Copper interstitials: calculated maximum shift of a host atom and defect formation energy

We used SevenNet 0.13.0 with SevenNet-l3i5+D3(BJ) to calculate the maximum shift of a host atom and defect formation energy of 9 copper interstitials, and the table summarizes what came out.

<table>
<tr><th>crystal</th><th>crystal structure</th><th>defect</th><th>max. shift of a host atom (Å)</th><th>defect formation energy (eV)</th></tr>
<tr><td>Se</td><td>P3_121</td><td>Cu interstitial, cell of 28 atoms</td><td>0.480</td><td>0.415</td></tr>
<tr><td>GaIn3Se4</td><td>P3m1</td><td>Cu interstitial, cell of 33 atoms</td><td>0.278</td><td>0.834</td></tr>
<tr><td>Cd5Te4S</td><td>R3m</td><td>Cu interstitial, cell of 31 atoms</td><td>0.172</td><td>0.996</td></tr>
<tr><td>SnSiO4</td><td>C222_1</td><td>Cu interstitial, cell of 25 atoms</td><td>0.151</td><td>1.385</td></tr>
<tr><td>Ta2O5</td><td>Pbam</td><td>Cu interstitial, cell of 29 atoms</td><td>0.154</td><td>1.615</td></tr>
<tr><td>SiGeN2O</td><td>Cm</td><td>Cu interstitial, cell of 31 atoms</td><td>0.159</td><td>1.754</td></tr>
<tr><td>ScNbPb2O6</td><td>Amm2</td><td>Cu interstitial, cell of 31 atoms</td><td>0.722</td><td>2.082</td></tr>
<tr><td>BiAsO4</td><td>I4_1/a</td><td>Cu interstitial, cell of 25 atoms</td><td>0.202</td><td>2.856</td></tr>
<tr><td>ZnSiN2</td><td>R3m</td><td>Cu interstitial, cell of 29 atoms</td><td>0.157</td><td>3.326</td></tr>
</table>

Within this table, the maximum shift of a host atom and the defect formation energy show no clear relation to each other. Defect energies are given for neutral defects, with the pure elements as the source and sink of atoms.